# Mean nearest-neighbour distance and minimum direct gap computed for a set of crystals of space group P4mm

Below are the calculated mean nearest-neighbour distance and minimum direct gap of 14 crystals of space group P4mm. The calculations used vdW-DF-cx as implemented in SIESTA 5.4.2. The mean atomic mass is not a result of the calculations, but follows directly from the chemical formula.

| crystal | mean nearest-neighbour distance (Å) | mean atomic mass (u) | minimum direct gap (eV) |
|---|---|---|---|
| PbSnS2 | 2.807 | 97.5 | 0.60 |
| KInBrCl | 3.295 | 67.3 | 2.88 |
| MgPbO2 | 2.135 | 65.9 | 2.17 |
| NaInBrCl | 3.153 | 63.3 | 2.57 |
| GeSnO2 | 2.154 | 55.8 | 1.74 |
| CsNbO3 | 2.111 | 54.8 | 2.46 |
| MgSnS2 | 2.586 | 51.8 | 1.01 |
| BaCaSn2O6 | 2.179 | 51.1 | 0.81 |
| BaTiO3 | 2.101 | 46.6 | 2.18 |
| MgSnO2 | 2.081 | 43.8 | 1.81 |
| KNbO3 | 2.111 | 36.0 | 2.31 |
| NaNbO3 | 2.075 | 32.8 | 2.47 |
| MgGeO2 | 2.028 | 32.2 | 2.02 |
| LiNbO3 | 1.951 | 29.6 | 2.51 |

As a rule, though not without exceptions, the mean nearest-neighbour distance is larger for crystals whose mean atomic mass is higher. The comparison of MgPbO2 with MgSnS2 runs against the tendency: the mean atomic mass of MgPbO2 is higher (65.9 u against 51.8 u), whereas its mean nearest-neighbour distance is smaller (2.135 Å against 2.586 Å). The largest mean nearest-neighbour distance in the table belongs to KInBrCl (3.295 Å), the smallest to LiNbO3 (1.951 Å). A steady increase in mean nearest-neighbour distance appears in the series MgGeO2 2.028 Å, MgSnO2 2.081 Å, MgPbO2 2.135 Å, in which only one element changes, each time to the next member of its group.